This table holds the minimum direct gap, mean nearest-neighbour distance and formation energy of 13 crystals of space group R3m. The numbers come from LDA calculations run in SIESTA 5.4.2. Note the difference: the mean atomic mass is not computed. It is fixed by the formula.

```
crystal     minimum direct gap (eV)  mean atomic mass (u)  mean nearest-neighbour distance (Å)  formation energy (eV/atom)
SnPb4Te4S                      0.41                149.00                                3.112                      -0.422
Mg2PbI6                        2.78                113.02                                3.004                      -1.390
MgPbTeSe                       0.98                109.52                                2.900                      -0.760
As4Te3S3                       0.19                 77.87                                2.703                      -0.155
MgHgTeSe                       0.34                107.87                                2.660                      -0.624
CdPbS2                         1.67                 95.93                                2.568                      -0.549
AlIn6As3P4                     0.23                 76.04                                2.522                      -0.246
Ga4TeSe2S                      0.51                 74.56                                2.448                      -0.514
Zn5Se4S                        1.41                 67.48                                2.394                      -0.629
Sc2Ga2InN5                     2.10                 41.42                                2.174                      -1.265
AlIn4N5                        0.17                 55.63                                2.063                      -0.566
AlGaIn3N5                      0.44                 51.12                                1.997                      -0.673
Ga3P3H2                        1.39                 38.01                                1.896                      -0.255
```

- Ga3P3H2 has the smallest mean nearest-neighbour distance of all entries. SnPb4Te4S has the largest mean nearest-neighbour distance.
- Compare the mean nearest-neighbour distance and mean atomic mass columns. Mostly, where the mean nearest-neighbour distance is larger, the mean atomic mass is higher too.
- Not all crystals follow it. As4Te3S3 has a larger mean nearest-neighbour distance than MgHgTeSe, 2.703 Å versus 2.660 Å. Its mean atomic mass, however, is lower: 77.87 u versus 107.87 u.